In this exercise we look at 7 crystals of space group R-3m that contain nitrogen. For each one, the bulk modulus and minimum optical phonon frequency were calculated with PET-OMat-S, using UPET.

<table>
<tr><th>crystal</th><th>bulk modulus (GPa)</th><th>min. optical phonon at Γ (cm⁻¹)</th></tr>
<tr><td>Sc4AlN5</td><td>199.13</td><td>118.9</td></tr>
<tr><td>Sc5Al2N7</td><td>202.35</td><td>95.3</td></tr>
<tr><td>ZnSiN2</td><td>220.68</td><td>85.2</td></tr>
<tr><td>Nb3V2CN4</td><td>274.93</td><td>81.2</td></tr>
<tr><td>Zr2Hf2TiN5</td><td>242.39</td><td>79.0</td></tr>
<tr><td>Zr6TiN7</td><td>239.42</td><td>78.1</td></tr>
<tr><td>Hf2Nb3N5</td><td>271.10</td><td>74.0</td></tr>
</table>

The highest minimum optical phonon frequency in the table belongs to Sc4AlN5 (118.9 cm⁻¹). The lowest belongs to Hf2Nb3N5 (74.0 cm⁻¹). Here the two properties run against each other: where the bulk modulus is higher, the minimum optical phonon frequency is usually lower. An exception appears with Nb3V2CN4 and Zr6TiN7. Although Nb3V2CN4 has the higher bulk modulus (274.93 GPa against 239.42 GPa), its minimum optical phonon frequency of 81.2 cm⁻¹ is higher than the 78.1 cm⁻¹ of Zr6TiN7.